Reading a table of band gap and ionisation energy for films with (100) faces

Each row of the table is one of 11 films with (100) faces, and the columns give the band gap and ionisation energy. These values were obtained by calculation with rSCAN in VASP. The geometry of each crystal comes from an earlier relaxation with r2SCAN, a separate method.

| crystal | crystal structure | film | band gap (eV) | ionisation energy (eV) |
|---|---|---|---|---|
| BaCdAsF(100) | P4/nmm | 4.4 Å | 1.05 | 3.79 |
| Pb4Te3S(100) | C2/m | 21.8 Å | 1.04 | 5.31 |
| SrAgSF(100) | P4/nmm | 8.1 Å | 1.25 | 4.03 |
| TiGeO4(100) | P-42_1m | 9.1 Å | 2.47 | 8.32 |
| Sc2GeTe4(100) | I-4m2 | 8.7 Å | 0.71 | 4.91 |
| AlIn2Sb3(100) | I-4m2 | 6.8 Å | 0.32 | 4.92 |
| HfSnO4(100) | Cmmm | 6.7 Å | 2.24 | 8.06 |
| Zn3TeSeS(100) | Imm2 | 8.1 Å | 1.98 | 5.60 |
| HfO2(100) | Pca2_1 | 7.8 Å | 4.60 | 7.52 |
| ZrSO(100) | P4/nmm | 3.6 Å | 2.37 | 6.75 |
| GeO2(100) | rutile | 11.1 Å | 2.76 | 8.86 |

Of all the crystals listed, GeO2(100) has the highest ionisation energy and BaCdAsF(100) the lowest ionisation energy, with 8.86 eV and 3.79 eV. There is a tendency here, though not a strict law. A higher ionisation energy generally goes with a larger band gap. AlIn2Sb3(100) and BaCdAsF(100) run against this tendency. AlIn2Sb3(100) has the higher ionisation energy of the two (4.92 eV and 3.79 eV), while its band gap is smaller (0.32 eV and 1.05 eV). Splitting the table helps here. Crystals that contain oxygen, 5 in all, average 7.90 eV in ionisation energy, and the rest average 4.76 eV.